**Calculated bulk moduli for crystals with the cubic perovskite structure**

Below are calculated bulk moduli for 7 crystals with the cubic perovskite structure. Method: PBE+SOC, program: the unnamed code. The mean atomic mass is simply taken from each formula and isn't part of the calculated results.

| crystal | bulk modulus (GPa) | mean atomic mass (u) |
|---|---|---|
| LaAlO3 | 192 | 43 |
| BaZrO3 | 150 | 55 |
| PbTiO3 | 173 | 61 |
| BaSnO3 | 133 | 61 |
| CsPbF3 | 39 | 79 |
| CsPbBr3 | 18 | 116 |
| CsPbI3 | 14 | 144 |

The highest bulk modulus belongs to LaAlO3 (192 GPa), the lowest to CsPbI3 (14 GPa). There is a rough inverse trend. A higher bulk modulus usually comes with a lower mean atomic mass. This does not hold for PbTiO3 and BaZrO3, though: the bulk modulus of PbTiO3 is higher (173 GPa compared with 150 GPa), yet its mean atomic mass is higher than that of BaZrO3 (61 u compared with 55 u). Averaged over the 4 crystals that contain oxygen, the bulk modulus is 162 GPa. For the rest it is 24 GPa.